This table gives calculated values of the density of states near the Fermi level and change in volume per atom for 8 scandium-doped crystals. All values come from PBEsol calculations run in the unnamed plane-wave code.

```
crystal     crystal structure                      defect  DOS within 0.4 eV of the Fermi level (states/eV per atom)  change in volume (%)
Ca3As2P                 P-62m  Sc-doped, cell of 36 atoms                                                        0.1                -1.560
TaW2Si6                  C2/m  Sc-doped, cell of 45 atoms                                                        0.2                 0.593
ZrTa2C3                 P-3m1  Sc-doped, cell of 24 atoms                                                        0.3                -0.466
Mg2VO4                 spinel  Sc-doped, cell of 28 atoms                                                        0.3                 2.311
Au5Sn                     R32  Sc-doped, cell of 24 atoms                                                        0.3                -0.803
Ti2NbSi2               P4/mbm  Sc-doped, cell of 30 atoms                                                        0.5                 1.137
Zr2AlRh4Pb               R-3m  Sc-doped, cell of 32 atoms                                                        0.6                -0.516
ZrHf5                   P-6m2  Sc-doped, cell of 24 atoms                                                        0.9                 0.140
```

The change in volume per atom ranges from -1.560 % for Sc-doped Ca3As2P to 2.311 % for Sc-doped Mg2VO4. For these crystals, knowing the change in volume per atom tells you little about the density of states near the Fermi level.